Calculated effective hole mass and effective electron mass for crystals that contain copper

I ran LDA calculations in GPAW 26.7.0 for 10 crystals that contain copper, and the table collects the resulting effective hole mass and effective electron mass. All structures were first relaxed with PBE, and the calculations start from those. The mean atomic mass in the table follows from the formula alone, not from any calculation.

| crystal | structure | mean atomic mass (u) | hole mass (mₑ) | electron mass (mₑ) |
|---|---|---|---|---|
| LiCuH2 | R-3m | 18.13 | 0.2 | 0.15 |
| LiCuO | Cmme | 28.83 | 0.9 | 0.53 |
| AlCuS2 | I-42d | 38.66 | 0.6 | 0.19 |
| ScCuS2 | I-42d | 43.16 | 1.3 | 1.01 |
| AlGaCu2S4 | I-4 | 44.00 | 0.4 | 0.15 |
| GaCuS2 | I-42d | 49.35 | 0.3 | 0.09 |
| Cu3TeS3Cl | R3m | 56.23 | 0.9 | 0.34 |
| ZrCuAgS3 | Cmcm | 59.80 | 0.6 | 0.34 |
| TaCu3SeS3 | R3m | 68.34 | 0.8 | 1.09 |
| AlGaCu2Te4 | I-4 | 91.77 | 0.1 | 0.05 |

If I sort the table by effective hole mass, ScCuS2 comes out on top at 1.3 mₑ and AlGaCu2Te4 at the bottom at 0.1 mₑ. The effective electron mass and the effective hole mass largely move in step: the larger the one, the larger the other, as a rule. TaCu3SeS3 and LiCuO break the pattern. With 1.09 mₑ, TaCu3SeS3 has the larger effective electron mass (against 0.53 mₑ for LiCuO), while its effective hole mass of 0.8 mₑ is smaller than the 0.9 mₑ of LiCuO. If I separate the 3 crystals that contain gallium from the others, their mean effective hole mass comes to 0.3 mₑ, compared with 0.8 mₑ.